## Point defects in crystals that contain oxygen: density of states near the Fermi level and distance to the site's neighbours

Listed below are 10 point defects in crystals that contain oxygen together with their density of states near the Fermi level and distance to the site's neighbours, as calculated in VASP at the PBEsol level.

| crystal | crystal structure | defect | DOS within 0.4 eV of the Fermi level (states/eV per atom) | mean distance to neighbours (Å) |
|---|---|---|---|---|
| CrO2 | rutile | 25% Fe | 0.589 | 1.8718 |
| RuBiO3 | R3c | Pb-doped, cell of 30 atoms | 0.628 | 2.6292 |
| NaNiO2 | C2/m | 25% N | 0.284 | 1.9136 |
| CoPtO2 | R-3m | Ge-doped, cell of 28 atoms | 0.393 | 1.9062 |
| WO2 | rutile | 12.5% N | 0.338 | 1.9417 |
| RuWO4 | Cmmm | 6.25% P | 0.382 | 2.2004 |
| Mg2Ag2CO | R3m | P-doped, −0.8% biaxial strain in the (0001) plane, cell of 24 atoms | 0.251 | 2.4730 |
| IrO2 | rutile | Ga-doped, cell of 24 atoms | 0.450 | 1.9718 |
| TiO | NiAs type | Nb-doped, cell of 36 atoms | 0.440 | 2.1838 |
| NbCrO4 | I-4m2 | 5% N | 0.293 | 1.9227 |

Of the crystals listed, Pb-doped RuBiO3 has the highest density of states near the Fermi level (0.628 states/eV per atom) and P-doped Mg2Ag2CO the lowest (0.251 states/eV per atom). We find no clear pattern linking the density of states near the Fermi level to the distance to the site's neighbours in this set.